The maximum gap near the Fermi level and maximum atomic spin moment of point defects in crystals that contain magnesium

In the table that follows, 17 point defects in crystals that contain magnesium are listed together with their maximum gap near the Fermi level and maximum atomic spin moment, as calculated with PBEsol in GPAW.

```
crystal     crystal structure                                                                defect  max. gap near the Fermi level (eV)  max. spin moment of an atom (μB)
MgF2                 P4_2/mnm  F vacancy, −2.4% biaxial strain in the (001) plane, cell of 23 atoms                               4.819                             0.044
MgSiO3                   C2/m                                                              16.7% Al                               4.560                             0.250
Mg2SiGeO6                  R3                            Mg vacancy (site 2 of 2), cell of 39 atoms                               4.469                             0.174
Mg4TiSiO8                P3m1                                                               12.5% F                               4.174                             0.727
MgTiO3                    R3c                                            In-doped, cell of 40 atoms                               3.277                             0.080
MgCrO4                   Cmcm                                                                25% Nb                               2.262                             0.130
BaSrMgTeO6              F-43m                                          Te vacancy, cell of 39 atoms                               2.140                             0.495
Mg4Si3SnN8                P-4                            N vacancy (next to 1 Si), cell of 31 atoms                               1.908                             0.156
MgZnSn2O6                  R3                                            In-doped, cell of 40 atoms                               1.878                             0.053
MgCdCl4                   I-4                                            Au-doped, cell of 30 atoms                               1.804                             0.415
CaMgS2                   R-3m                                            Ga-doped, cell of 28 atoms                               1.471                             0.283
MgV2O6                   C2/m                                           V vacancy, cell of 26 atoms                               1.450                             0.592
MgCd2S3                  P3m1                                             P-doped, cell of 24 atoms                               1.241                             0.208
MgZn2O3                Cmc2_1                                                               16.7% N                               1.235                             0.210
MgCdSeS                  P3m1                                            Cu-doped, cell of 36 atoms                               1.199                             0.310
MgCdTe2                 P-4m2                                                              12.5% In                               1.102                             0.139
MgGeO3                     Cm                                            Ga-doped, cell of 30 atoms                               1.070                             0.178
```

The largest maximum gap near the Fermi level in the table is found for the F vacancy in MgF2 (4.819 eV), and the smallest maximum gap near the Fermi level for Ga-doped MgGeO3 (1.070 eV). No clear relation between the maximum gap near the Fermi level and the maximum atomic spin moment can be discerned in this table. For Ga-doped CaMgS2 and the V vacancy in MgV2O6 the maximum gap near the Fermi level is practically the same, 1.471 eV against 1.450 eV. The maximum atomic spin moment, however, is 0.283 μB in the one case and 0.592 μB in the other.